The table below lists the mean nearest-neighbour distance, minimum direct gap and density of 11 crystals that contain aluminium, calculated with AM05 in Quantum ESPRESSO 7.5. Whether all of these crystals can be made is not something this type of calculation can answer, and some exist only on paper.

| crystal | mean nearest-neighbour distance (Å) | minimum direct gap (eV) | density (g/cm³) |
|---|---|---|---|
| GaAlSb2 (P-4m2) | 2.66 | 0.5 | 4.9 |
| NaAlO2 (R-3m) | 2.05 | 4.8 | 3.5 |
| Y2ScAlO6 (P-6m2) | 2.01 | 3.2 | 4.6 |
| YAlO3 (R32) | 2.01 | 4.3 | 4.8 |
| BaZrAl2O6 (P4/mmm) | 2.00 | 2.1 | 6.0 |
| SrZrAl2O6 (P4/mmm) | 1.98 | 2.3 | 5.4 |
| YAlO3 (I4/mcm) | 1.97 | 3.7 | 5.4 |
| Al2CO (R-3m) | 1.96 | 0.6 | 3.4 |
| AlInO3 (I4/mcm) | 1.94 | 0.9 | 6.3 |
| Al2CO (I-42d) | 1.93 | 2.2 | 3.0 |
| Al2O3 (R-3c) | 1.86 | 6.1 | 4.0 |

At the top of the range for density is AlInO3, with 6.3 g/cm³. At the bottom is Al2CO (I-42d), with 3.0 g/cm³. Knowing the minimum direct gap of a crystal in this table tells us little about its density.